# A table of crystals of three elements with their minimum optical phonon frequency, shear modulus and elastic constant C11

In the table, 9 crystals of three elements appear with their minimum optical phonon frequency, shear modulus and elastic constant C11. Each value was calculated with PET-OMAD-S in UPET.

| crystal | structure | min. optical phonon at Γ (cm⁻¹) | shear modulus (GPa) | C11 (GPa) |
|---|---|---|---|---|
| Li2CdIr | F-43m | 145.94 | 15.8 | 88.62 |
| AgAuSn | I4/mmm | 40.95 | 21.1 | 107.60 |
| Al4AsP3 | I-42m | 115.81 | 40.8 | 114.75 |
| Al6As5P | P3m1 | 44.07 | 37.1 | 126.92 |
| TiGaCu2 | Heusler | 140.08 | 32.3 | 141.37 |
| Al4CuRh | P4/mmm | 101.31 | 51.4 | 191.60 |
| ZnNiAu2 | P4/mmm | 76.46 | 50.0 | 217.53 |
| TaFeSb | half-Heusler | 178.53 | 76.4 | 300.14 |
| AlPt5P | P4/mmm | 66.66 | 78.0 | 316.61 |

The table showed a tendency for the shear modulus to be higher in crystals whose elastic constant C11 was higher. One exception was TiGaCu2. Its elastic constant C11 of 141.37 GPa was higher than the 114.75 GPa of Al4AsP3, but its shear modulus of 32.3 GPa was lower than the 40.8 GPa of Al4AsP3. At one end of the range stood AlPt5P, with an elastic constant C11 of 316.61 GPa, the highest elastic constant C11 in the table. At the other end stood Li2CdIr, with 88.62 GPa.